# Results for crystals that contain yttrium: volume per atom and maximum atomic spin moment

The table lists volume per atom and maximum atomic spin moment for 12 crystals that contain yttrium, calculated with PBE in VASP 6.6.1. Mean atomic masses are derived from the formulas, not from the calculations.

| crystal | mean atomic mass (u) | volume per atom (Å³) | max. spin moment of an atom (μB) |
|---|---|---|---|
| Y4MgCo (F-43m) | 73.1 | 26.2 | 0.0 |
| Y6CdNi2 (Immm) | 84.8 | 25.4 | 0.0 |
| Y4NiSn8 (Pmm2) | 104.9 | 25.2 | 0.0 |
| Y3NiGe2 (Pnma) | 78.4 | 22.4 | 0.1 |
| Y2MgFe2 (P4/mbm) | 62.8 | 21.1 | 2.1 |
| Y2Ni2Pd (P4/mbm) | 80.3 | 18.6 | 0.0 |
| YAlFe (Amm2) | 57.2 | 18.1 | 2.0 |
| Y2Co3Ge5 (C2/c) | 71.8 | 16.4 | 0.5 |
| Y4Ni13C4 (Cmmm) | 55.6 | 12.9 | 0.0 |
| Y3Ni13C2 (P6/mmm) | 58.5 | 12.7 | 0.3 |
| Y2Co17C (C2/m) | 59.6 | 12.3 | 1.7 |
| YZr2Co13C2 (P6/mmm) | 59.0 | 12.1 | 1.5 |

- Mean atomic mass and volume per atom tend to move together here. Crystals with a higher mean atomic mass mostly show a larger volume per atom.
- Compared with YAlFe, Y2Co17C has a higher mean atomic mass (59.6 u against 57.2 u) but a smaller volume per atom (12.3 Å³ against 18.1 Å³), contrary to the tendency.
- Y4MgCo and Y2Co3Ge5 have nearly the same mean atomic mass (73.1 u and 71.8 u) but clearly different volumes per atom (26.2 Å³ and 16.4 Å³).